### Distance to the site's neighbours, substitution energy and change in volume per atom of indium-doped crystals

Using UPET 0.3.1 with PET-OMat-S, we obtained the distance to the site's neighbours, substitution energy and change in volume per atom of 11 indium-doped crystals, listed below.

```
crystal,crystal structure,defect,mean distance to neighbours (Å),substitution energy (eV),change in volume (%)
GeSnSe4,I-4,"In-doped, cell of 30 atoms",2.634,0.05,-0.5
Ge7Sn,P3m1,"In-doped, cell of 32 atoms",2.616,0.32,-0.3
GeSn7,P-43m,"In-doped, cell of 32 atoms",2.852,-0.10,1.0
SiGe,P1,"In-doped, cell of 48 atoms",2.576,0.94,1.3
GaAlP2,I-42d,"In-doped, cell of 32 atoms",2.527,0.94,1.5
AlFe3,Fm-3m,"In-doped, cell of 32 atoms",2.580,1.69,2.2
WSi2,P6_222,"In-doped, cell of 27 atoms",2.729,2.11,2.5
Mg2ZnO3,P-3m1,"In-doped, cell of 48 atoms",2.209,4.53,2.7
MgZnO2,P3m1,"In-doped, cell of 32 atoms",2.124,1.14,2.7
Si5GeSnC5,P3m1,"In-doped, cell of 36 atoms",2.235,1.58,2.9
Mg2SiO4,P-3m1,"In-doped, cell of 42 atoms",2.063,6.24,3.4
```

Crystals with a higher substitution energy tend to have a larger change in volume per atom as well. The trend does not hold for In-doped AlFe3 and In-doped MgZnO2. Although In-doped AlFe3 has the higher substitution energy (1.69 eV versus 1.14 eV), its change in volume per atom of 2.2 % is smaller than the 2.7 % of In-doped MgZnO2. On average, the change in volume per atom is 0.9 % for the 5 crystals that contain germanium and 2.5 % for the others.

The defects carry no charge, and their energies are taken relative to the pure elements as the source and sink of atoms.